## Work function and density of states near the Fermi level of films that contain carbon

This table contains 9 films that contain carbon. Their work function and density of states near the Fermi level were computed with LDA in SIESTA 5.4.2. Relaxation of the crystal structures had been carried out with PBEsol before these calculations.

| crystal | crystal structure | film | work function (eV) | DOS within 0.2 eV of the Fermi level (states/eV per atom) |
|---|---|---|---|---|
| NbSi2C3(11-20) | P3m1 | 7.9 Å | 4.30 | 0.261 |
| ZrTiC2(11-20) | R-3m | 9.6 Å | 3.39 | 0.370 |
| ZrTi2CN2(11-20) | P3m1 | 9.3 Å | 3.17 | 0.447 |
| Ti2VC3(001) | Immm | 9.0 Å | 3.49 | 0.453 |
| Ge3C(10-10) | P6_3mc | 6.2 Å | 4.76 | 0.469 |
| TaNbVC3(010) | Imm2 | 6.6 Å | 3.89 | 0.491 |
| Zr3W2MoC6(11-20) | – | 9 Å, Mo at the surface | 3.58 | 0.589 |
| NbWC(11-20) | P3m1 | 4.6 Å | 3.59 | 0.909 |
| Hf2HC(10-10) | R-3m | 3.8 Å | 3.54 | 0.923 |

Within this set, the density of states near the Fermi level gives no clear indication of the work function. The largest work function in the table is found for Ge3C(10-10) (4.76 eV), the smallest for ZrTi2CN2(11-20) (3.17 eV).